For 7 point defects in crystals that contain tungsten, the defect formation energy, maximum shift of a host atom and outward shift of the neighbours were calculated with MACE-MPA-0+D3(BJ). The calculations were run in MACE, and the results are collected in the table.

| crystal | crystal structure | defect | defect formation energy (eV) | max. shift of a host atom (Å) | mean outward shift of neighbours (Å) |
|---|---|---|---|---|---|
| WMo3Se2S6 | P-6m2 | W-on-Mo antisite (site 1 of 2), cell of 36 atoms | 0.122 | 0.0 | 0.00 |
| WTeS | P-6m2 | S vacancy, −1.2% biaxial strain in the (0001) plane, cell of 23 atoms | 3.666 | 0.1 | -0.04 |
| WSe2 | P6_3/mmc | W vacancy, −1.2% biaxial strain in the (0001) plane, cell of 23 atoms | 3.047 | 0.2 | -0.12 |
| WS2 | P6_3/mmc | W vacancy, cell of 23 atoms | 4.763 | 0.1 | -0.09 |
| WMoSeS3 | P3m1 | W-on-Mo antisite (next to 6 S), cell of 36 atoms | 0.105 | 0.0 | 0.00 |
| W2SeS3 | P3m1 | W vacancy (next to 6 S), +1% biaxial strain in the (0001) plane, cell of 23 atoms | 4.570 | 0.1 | -0.05 |
| W4Se3S5 | Cm | W vacancy (site 1 of 4), cell of 23 atoms | 4.043 | 0.2 | -0.09 |

When the crystals are compared by maximum shift of a host atom, those with the larger values are mostly found to have a smaller outward shift of the neighbours. The defects are neutral, and their energies refer to atoms exchanged with the pure elements.